Results for crystals that contain lead: minimum direct gap, volume per atom and density

The table below gives the minimum direct gap, volume per atom and density of 9 crystals that contain lead, as calculated with r2SCAN+rVV10 in VASP. The mean atomic mass is not a result of the calculations but follows directly from the formula.

| crystal | structure | mean atomic mass (u) | minimum direct gap (eV) | volume per atom (Å³) | density (g/cm³) |
|---|---|---|---|---|---|
| SnPb4TeS4 | R3m | 120.33 | 0.450 | 27.118 | 7.369 |
| PbS2 | P6_3mc | 90.44 | 0.544 | 24.249 | 6.193 |
| SnPbSeS | P-6m2 | 109.24 | 0.929 | 35.559 | 5.101 |
| ScPbSbBr2 | P-6m2 | 106.74 | 1.043 | 43.633 | 4.062 |
| ScPbAsBr2 | P-6m2 | 97.38 | 1.305 | 38.272 | 4.225 |
| ScPbPBr2 | P-6m2 | 88.59 | 1.321 | 36.481 | 4.032 |
| MgPb2S3 | Immm | 89.15 | 1.605 | 23.325 | 6.347 |
| Sr2ZrPbO6 | Pmm2 | 56.97 | 1.827 | 14.674 | 6.447 |
| PbO | Pmn2_1 | 111.60 | 2.245 | 18.698 | 9.911 |

The volume per atom is largest for ScPbSbBr2 (43.633 Å³) and smallest for Sr2ZrPbO6 (14.674 Å³). Where the density is higher, the volume per atom is mostly smaller. Against this tendency, SnPb4TeS4 has a higher density than MgPb2S3 (7.369 g/cm³ against 6.347 g/cm³) and still a larger volume per atom (27.118 Å³ against 23.325 Å³). The atoms of SnPb4TeS4 are heavier on average than those of MgPb2S3 (120.33 u against 89.15 u). As density is the mean atomic mass over the volume per atom, this is why SnPb4TeS4 is the denser crystal even though its atoms take up more room.